**Data on crystals that contain barium: band gap on the k-point mesh and maximum atomic spin moment**

The values in this table are calculated band gap on the k-point mesh and maximum atomic spin moment for 10 crystals that contain barium, obtained with PBE+U as implemented in VASP. Gaps under 0.1 eV are given as zero.

```
crystal      structure  gap on the k-point mesh (eV)  max. spin moment of an atom (μB)
BaYMn2O5        P4/nmm                           0.0                              4.38
Ba2SrMn2O6      I4/mmm                           0.0                              3.91
BaMn4Co3O12       Im-3                           0.0                              3.81
Ba4Ti2MnO10     I4/mmm                           0.0                              3.50
Ba2CrCo2F12        P-1                           0.0                              3.04
Ba3Cr2WO9     P6_3/mmc                           2.9                              2.88
Ba3CoPtO6         C2/c                           2.3                              2.69
Ba2Co2CuO5        Immm                           0.2                              2.58
Ba5V2BiO10          Cm                           1.2                              1.83
Ba3NiRu2O9    P6_3/mmc                           0.5                              1.78
```

The 4 crystals that contain manganese have a mean band gap on the k-point mesh of 0.0 eV, the others one of 1.2 eV. Where the band gap on the k-point mesh is larger, the maximum atomic spin moment is mostly smaller. Ba3Cr2WO9 and Ba3NiRu2O9 go against this tendency. The band gap on the k-point mesh of Ba3Cr2WO9 is larger (2.9 eV against 0.5 eV), yet its maximum atomic spin moment is larger: 2.88 μB against 1.78 μB.